# Point defects in crystals that contain arsenic: calculated defect formation energy and maximum shift of a host atom

The defect formation energy and maximum shift of a host atom in this table belong to 10 point defects in crystals that contain arsenic and result from calculations with PET-OMat-S in UPET.

| crystal | crystal structure | defect | defect formation energy (eV) | max. shift of a host atom (Å) |
|---|---|---|---|---|
| GaAl3As4 | R3m | As vacancy (site 2 of 4), −2% biaxial strain in the (0001) plane, cell of 31 atoms | 3.449 | 0.2 |
| Zr2As3P | Pm | As vacancy (site 5 of 6), cell of 23 atoms | 2.100 | 0.1 |
| FeAs2 | Pnnm | Ar interstitial, cell of 25 atoms | 7.783 | 1.6 |
| Ga3As2P | P3m1 | As vacancy (site 1 of 4), cell of 35 atoms | 2.754 | 0.4 |
| Al2GaAs3 | P3m1 | As vacancy (next to 3 Al and 1 Ga), cell of 23 atoms | 3.503 | 0.6 |
| AlGa2As3 | Imm2 | Ga-on-Al antisite, cell of 30 atoms | 0.293 | 0.0 |
| GaAlAs2 | Pmc2_1 | Al vacancy, cell of 31 atoms | 3.651 | 0.2 |
| Rh2As | antifluorite | Rh interstitial, cell of 25 atoms | 2.965 | 0.1 |
| NiPdAs | P-62m | Ni vacancy, cell of 26 atoms | 0.447 | 0.1 |
| Ga3AlAs4 | Cm | As interstitial, cell of 33 atoms | 3.196 | 1.2 |

The Ar interstitial in FeAs2 has the highest defect formation energy in the table, 7.783 eV, and the Ga-on-Al antisite in AlGa2As3 has the lowest, 0.293 eV. In general, a higher defect formation energy goes with a larger maximum shift of a host atom in this table. The Al vacancy in GaAlAs2 does not fit this tendency: its defect formation energy is higher than that of the As interstitial in Ga3AlAs4 (3.651 eV against 3.196 eV), yet its maximum shift of a host atom is smaller, 0.2 Å against 1.2 Å.